**Computed longitudinal speed of sound, Poisson's ratio and band gap of selected crystals of space group Cm**

The table lists the longitudinal speed of sound, Poisson's ratio and band gap of 14 crystals of space group Cm, calculated with r2SCAN in the unnamed plane-wave code.

\begin{tabular}{lrrr}
\hline
crystal & longitudinal speed of sound (km/s) & Poisson's ratio & band gap (eV) \\
\hline
CrPd3Pt & 4.48 & 0.3683 & 0.0 \\
HgCdSe2 & 3.22 & 0.3726 & 0.2 \\
AlGa2Cd3Bi3Te3 & 3.27 & 0.2967 & 0.0 \\
Si7Ge4Pb & 5.93 & 0.2173 & 0.0 \\
CdAg2PbTeS3 & 3.36 & 0.3813 & 0.0 \\
CrPdPt3 & 4.30 & 0.3592 & 0.0 \\
B4SbAsP2 & 8.34 & 0.1398 & 0.8 \\
ZnCd2HgTe4 & 3.20 & 0.3318 & 0.7 \\
Al4SbAsP2 & 6.38 & 0.2557 & 1.1 \\
Hg2SeS & 3.04 & 0.3824 & 0.0 \\
In4SbAsP2 & 4.28 & 0.2857 & 0.0 \\
B6AsN5 & 12.58 & 0.1513 & 0.8 \\
Ga4SbAsP2 & 5.27 & 0.2310 & 0.5 \\
WMoSiGe3 & 6.45 & 0.1656 & 0.0 \\
\hline
\end{tabular}

A higher longitudinal speed of sound mostly goes with a lower Poisson's ratio in this table. One case against the trend: for CrPd3Pt the longitudinal speed of sound is 4.48 km/s and the Poisson's ratio is 0.3683, for AlGa2Cd3Bi3Te3 the longitudinal speed of sound is 3.27 km/s and the Poisson's ratio is 0.2967. The higher longitudinal speed of sound here comes with the higher Poisson's ratio. CdAg2PbTeS3 compared with ZnCd2HgTe4 is an exception too. Although the longitudinal speed of sound of CdAg2PbTeS3 is higher (3.36 km/s against 3.20 km/s), its Poisson's ratio is higher: 0.3813 against 0.3318. The 5 crystals that contain arsenic have a mean Poisson's ratio of 0.2127, the others one of 0.3195.